**Mean nearest-neighbour distance, density and formation energy computed for crystals of space group P-6m2**

For this table I ran VASP with PBE on 15 crystals of space group P-6m2 and took their mean nearest-neighbour distance, density and formation energy from the output.

```
crystal    mean nearest-neighbour distance (Å)  density (g/cm³)  formation energy (eV/atom)
Na3BrCl2                                 2.896              2.5                     -1.7255
ScV2N2Cl                                 2.084              4.7                     -1.0557
Y5GaN6                                   2.274              5.0                     -1.3235
K2NbAuO4                                 2.146              5.0                     -1.4876
Sn2TeSe                                  3.110              6.0                     -0.2980
AlGaAg2O4                                2.018              6.5                     -1.5997
Zr3TaC4                                  2.219              7.1                     -0.6179
Be3TlBi2P                                2.474              7.2                      0.1537
FeNiTeSe                                 2.529              7.6                     -0.0730
GaAg2Sn                                  2.853              8.2                      0.0599
FeNi9                                    2.491              8.8                      0.0167
Ta2NbP3                                  2.542              9.5                     -0.9714
InCu3PdBi                                2.646              9.7                      0.0708
NiPd                                     2.550             10.3                      0.0858
In3Pd8Sn                                 2.707             10.6                     -0.4877
```

Of all the crystals here, In3Pd8Sn has the highest density, 10.6 g/cm³, and Na3BrCl2 the lowest density, 2.5 g/cm³. Where the formation energy is higher, the density is mostly higher as well. Be3TlBi2P and In3Pd8Sn don't fit the trend. Although Be3TlBi2P has the higher formation energy (0.1537 eV/atom versus -0.4877 eV/atom), its density is lower: 7.2 g/cm³ against 10.6 g/cm³. The 3 crystals that contain palladium have a mean density of 10.2 g/cm³. For the others it is 6.5 g/cm³.